Calculated elastic constant C33 and elastic constant C44 of crystals that contain ruthenium

Calculations with PET-OMat-S in UPET provided the elastic constant C33 and elastic constant C44 of 8 crystals that contain ruthenium, which are presented in the following table.

| crystal | structure | C33 (GPa) | C44 (GPa) |
|---|---|---|---|
| AlRu2Mo3 | P4/mmm | 261 | 144.7 |
| FeNi3PtRu3 | P-4m2 | 300 | 144.7 |
| TaRu9W2 | P-3m1 | 544 | 125.7 |
| ThRu2Ge2 | I4/mmm | 229 | 67.8 |
| HfTaRu4Si4 | P4/mmm | 318 | 51.1 |
| Al4Pt2Ru2Mo | P3m1 | 190 | 31.7 |
| HoRu2Sn2 | I4/mmm | 154 | 15.9 |
| Ga6CuRu | P-6m2 | 126 | 5.5 |

In the majority of cases, the crystals of higher elastic constant C44 are also those of higher elastic constant C33. An exception is AlRu2Mo3. Its elastic constant C44 (144.7 GPa) is higher than that of HfTaRu4Si4 (51.1 GPa), yet its elastic constant C33, 261 GPa, is lower than the 318 GPa of HfTaRu4Si4.